PBE calculations in the unnamed code supplied the degree of spin polarisation near the Fermi level, density of states near the Fermi level, mean nearest-neighbour distance and maximum atomic spin moment of the 6 crystals of space group P-6m2 that contain tin in the following table.

| crystal | degree of spin polarisation (%) | DOS within 0.2 eV of the Fermi level (states/eV per atom) | mean nearest-neighbour distance (Å) | max. spin moment of an atom (μB) |
|---|---|---|---|---|
| V3Fe3Sn2 | 13.1 | 0.82 | 2.55 | 2.028 |
| Mn6SnBi | 5.2 | 0.84 | 2.53 | 1.760 |
| Cr3Fe3Sn2 | 23.4 | 0.69 | 2.47 | 2.213 |
| Mn3Fe3Sn2 | 5.8 | 0.89 | 2.53 | 2.042 |
| Fe3Mo3Sn2 | 10.9 | 0.52 | 2.62 | 2.345 |
| Co4GeSn | 52.9 | 1.43 | 2.42 | 0.935 |

Sorting the table by maximum atomic spin moment shows the density of states near the Fermi level decreasing for the most part. An exception is Mn3Fe3Sn2: its maximum atomic spin moment is larger than that of V3Fe3Sn2 (2.042 μB against 2.028 μB), yet its density of states near the Fermi level is higher (0.89 states/eV per atom against 0.82 states/eV per atom).